Crystals that contain vanadium and their calculated maximum zone-centre phonon frequency without LO shift, minimum optical phonon frequency and density

The following data cover 10 crystals that contain vanadium. For each crystal they give the maximum zone-centre phonon frequency without LO shift, minimum optical phonon frequency and density, calculated with PET-OMat-S in UPET 0.3.1.

```
crystal            max. phonon at Γ, no LO shift (cm⁻¹)  min. optical phonon at Γ (cm⁻¹)  density (g/cm³)
ScVCd2O6 (P4/mmm)                                   777                          -433.47              5.6
NbVMoO8 (Cm)                                        920                          -184.59              4.0
HfVWC2 (R3m)                                        656                            94.18             12.0
NbVO5 (Cc)                                          915                           117.05              4.5
TiNbVN3 (P3m1)                                      568                           120.22              6.6
TaVO4 (Pnc2)                                        841                           123.33              7.2
TaNbVC3 (Imm2)                                      678                           130.09              9.4
VAlHN2 (P-6m2)                                     1552                           135.33              3.9
VNiPt (Imm2)                                        240                           140.17             12.9
VAlFe2 (Heusler)                                    377                           236.81              6.8
```

In most cases, a higher density goes with a lower maximum zone-centre phonon frequency without LO shift. One exception concerns HfVWC2 and VAlFe2. Of the two, HfVWC2 has the higher density, at 12.0 g/cm³ compared with 6.8 g/cm³. Its maximum zone-centre phonon frequency without LO shift of 656 cm⁻¹ is nevertheless higher than the 377 cm⁻¹ found for VAlFe2. In the table, a negative phonon frequency denotes an imaginary frequency. Such a frequency shows that the structure is not stable in this form.